Listed are 13 crystals of space group P-6m2 with their minimum optical phonon frequency, maximum zone-centre phonon frequency without LO shift and elastic constant C44, each calculated with EAM in LAMMPS 22 Jul 2025.

| crystal | min. optical phonon at Γ (cm⁻¹) | max. phonon at Γ, no LO shift (cm⁻¹) | C44 (GPa) |
|---|---|---|---|
| CoCu7 | 97.6 | 271.05 | 34.09 |
| FePt9 | 21.3 | 250.63 | 45.67 |
| Ni2Cu3Ag3 | −54.9 | 249.15 | 12.57 |
| TiTaAg2 | 32.1 | 210.00 | 16.28 |
| FeCo2Ni | 84.6 | 307.95 | 50.95 |
| TaCo6W | 41.5 | 298.96 | 47.13 |
| Co3Ni2Cu3 | −72.4 | 299.47 | 18.37 |
| AlCo2Ag | 79.3 | 299.41 | 39.50 |
| FeNi9 | 36.8 | 305.47 | 50.08 |
| FePd9 | 25.4 | 231.35 | 36.95 |
| TaNi6W | 46.4 | 297.23 | 40.01 |
| TiCo2Ag | 76.2 | 302.04 | 43.25 |
| Ni5Pd | 53.1 | 297.37 | 46.39 |

As a tendency, crystals whose elastic constant C44 is higher also have a higher maximum zone-centre phonon frequency without LO shift. The tendency does not hold for FePt9 and Co3Ni2Cu3: the elastic constant C44 of FePt9 is higher (45.67 GPa against 18.37 GPa), but its maximum zone-centre phonon frequency without LO shift, 250.63 cm⁻¹, is lower than that of Co3Ni2Cu3, 299.47 cm⁻¹.

TaCo6W likewise departs from the trend. With a higher elastic constant C44 than TiCo2Ag (47.13 GPa against 43.25 GPa), it has a maximum zone-centre phonon frequency without LO shift that is lower, 298.96 cm⁻¹ against 302.04 cm⁻¹. Of the crystals listed, FeCo2Ni has the highest elastic constant C44, at 50.95 GPa, and Ni2Cu3Ag3 the lowest elastic constant C44, at 12.57 GPa. Along the series FeNi9 50.08 GPa, FePd9 36.95 GPa, FePt9 45.67 GPa, in which one element moves down its group, the elastic constant C44 does not change in one direction. Among the crystals, 3 contain copper. Their mean elastic constant C44 is 21.68 GPa, that of the others 41.62 GPa. In the table below, negative frequencies denote imaginary modes, which show that the structure is not stable in this form.